Calculated Debye temperature, volume per atom and longitudinal speed of sound of crystals of space group P4/nmm

For 14 crystals of space group P4/nmm, the Debye temperature, volume per atom and longitudinal speed of sound were calculated with PBEsol using the unnamed plane-wave code, and the results are given in the following table.

```
crystal     elastic Debye temperature (K)  volume per atom (Å³)  longitudinal speed of sound (km/s)
NaMgBi                              180.7                28.547                                2.97
LaPdSb2                             224.9                24.823                                3.73
LaAgSb2                             237.6                25.516                                3.84
ThAsTe                              236.5                26.416                                3.91
ThNCl                               296.4                18.787                                4.34
TiTaCu                              335.5                15.136                                4.84
TiTa2N                              333.5                13.824                                5.01
KLaZrO4                             381.5                15.650                                5.39
HfNbN                               433.5                13.790                                5.71
MoSiAs                              470.9                15.079                                6.37
CaPdBN                              512.2                13.186                                6.52
ZnFe2Co4Si                          522.0                10.857                                6.52
TaNbAl6                             572.3                15.618                                6.99
HfNbC2                              645.1                11.589                                7.28
```

The table showed a tendency for the volume per atom to be smaller in crystals where the longitudinal speed of sound was higher. Compared with HfNbN, TaNbAl6 had a higher longitudinal speed of sound, 6.99 km/s against 5.71 km/s, and yet a larger volume per atom, 15.618 Å³ against 13.790 Å³, contrary to the tendency. For the 3 crystals in the table that contain lanthanum, the volume per atom averaged 21.996 Å³. The remaining crystals averaged 16.621 Å³.